Computed maximum atomic spin moment and gap between filled and empty levels for nitrogen-doped crystals that contain oxygen

All values in the table were calculated with HSE06@PBE in GPAW 26.7.0 and give the maximum atomic spin moment and gap between filled and empty levels of 15 nitrogen-doped crystals that contain oxygen. All crystal structures were relaxed beforehand with PBE.

```
crystal    crystal structure                                                             defect  max. spin moment of an atom (μB)  gap between filled and empty levels (eV)
YNbO4                   P2/c                                          N-doped, cell of 24 atoms                             0.220                                     2.253
ZrO2                  P2_1/c                                          N-doped, cell of 24 atoms                             0.226                                     1.869
ZrHfO4                 P-4m2                                          N-doped, cell of 24 atoms                             0.226                                     1.659
MgZnW2O8                  P2                                          N-doped, cell of 24 atoms                             0.243                                     1.868
MgZnO2                 P-4m2                                          N-doped, cell of 32 atoms                             0.250                                     1.905
Cd2As2O7                C2/m                                          N-doped, cell of 33 atoms                             0.261                                     2.079
HfO2                P4_2/mnm                                          N-doped, cell of 24 atoms                             0.262                                     2.493
SnSiO4                  Cmmm                                          N-doped, cell of 24 atoms                             0.271                                     2.378
La2O3                  P-3m1  N-doped, +1% biaxial strain in the (0001) plane, cell of 30 atoms                             0.276                                     1.922
HfSnO4                  Cmmm                                          N-doped, cell of 24 atoms                             0.278                                     2.762
SiSn3O8                  R-3                                          N-doped, cell of 24 atoms                             0.286                                     2.525
SiO2                  rutile   N-doped, +1% biaxial strain in the (001) plane, cell of 24 atoms                             0.287                                     2.741
AlGaO3                    Cm                                          N-doped, cell of 30 atoms                             0.291                                     3.432
HfSi2SnO8               Cmm2                                          N-doped, cell of 24 atoms                             0.292                                     3.059
AlGa3O6                   Cm                                          N-doped, cell of 30 atoms                             0.297                                     3.452
```

Among these crystals, N-doped AlGa3O6 has the largest gap between filled and empty levels, at 3.452 eV, and N-doped ZrHfO4 the smallest gap between filled and empty levels, at 1.659 eV. Where the maximum atomic spin moment is larger, the gap between filled and empty levels is mostly larger as well.

Compared with N-doped YNbO4, N-doped MgZnW2O8 has the larger maximum atomic spin moment (0.243 μB against 0.220 μB), yet its gap between filled and empty levels is smaller, at 1.868 eV against 2.253 eV. N-doped La2O3 is a further exception: its maximum atomic spin moment is larger than that of N-doped HfO2 (0.276 μB vs. 0.262 μB), yet its gap between filled and empty levels is smaller than that of N-doped HfO2 (1.922 eV vs. 2.493 eV). For N-doped La2O3 and N-doped HfSnO4, the maximum atomic spin moment is almost the same (0.276 μB, 0.278 μB), while the gap between filled and empty levels differs clearly (1.922 eV, 2.762 eV).